# Fermi velocity, formation energy, volume per atom and density calculated for crystals that contain tellurium

Using SIESTA, we computed the Fermi velocity, formation energy, volume per atom and density of 6 crystals that contain tellurium at the optB88-vdW level. The results are listed in the table.

\begin{tabular}{lrrrr}
\hline
crystal & mean Fermi velocity (×10⁵ m/s) & formation energy (eV/atom) & volume per atom (Å³) & density (g/cm³) \\
\hline
PdPtTe2 (R3m) & 6.82 & -0.19 & 24.19 & 9.55 \\
HgTe (NiAs type) & 5.77 & -0.09 & 29.35 & 9.28 \\
IrTe2 (CdI2 type) & 4.97 & -0.07 & 26.16 & 9.47 \\
CdSnTe2 (P4mm) & 4.45 & -0.08 & 33.35 & 6.05 \\
GaAgTeSe (R3m) & 4.34 & -0.03 & 26.23 & 6.08 \\
GaAuTeSe (R3m) & 4.25 & -0.06 & 26.21 & 7.50 \\
\hline
\end{tabular}

The formation energy and the Fermi velocity are inversely correlated: where the formation energy is higher, the Fermi velocity is usually lower. For IrTe2 and CdSnTe2 the trend is reversed: IrTe2 has the higher formation energy of the two (-0.07 eV/atom against -0.08 eV/atom), while its Fermi velocity is higher (4.97 ×10⁵ m/s against 4.45 ×10⁵ m/s). Values of the Fermi velocity span the interval between 4.25 ×10⁵ m/s, found for GaAuTeSe, and 6.82 ×10⁵ m/s, found for PdPtTe2.